## Lattice parameter c, maximum atomic spin moment and volume per atom for crystals of space group R-3c that contain oxygen

Listed here are 7 crystals of space group R-3c that contain oxygen with their lattice parameter c, maximum atomic spin moment and volume per atom. All values were calculated with PBE in the unnamed code. Slightly too low densities are typical of PBE, since it usually gives volumes slightly larger than measured.

```
crystal    c (Å)  max. spin moment of an atom (μB)  volume per atom (Å³)
Fe2O3    13.3087                             0.864                  8.75
V2O3     14.1634                             1.077                  9.85
LaFeO3   13.3011                             2.691                 11.76
ScMnO3   13.0194                             3.272                 10.71
YMnO3    13.0088                             3.278                 11.37
LaMnO3   13.4357                             3.280                 12.18
Gd2O3    15.3699                             6.789                 15.55
```

In general, a larger volume per atom goes with a larger maximum atomic spin moment in this table, though not in every case. This does not hold for LaFeO3 and ScMnO3. The volume per atom of LaFeO3 is larger (11.76 Å³ against 10.71 Å³), while its maximum atomic spin moment is smaller (2.691 μB against 3.272 μB).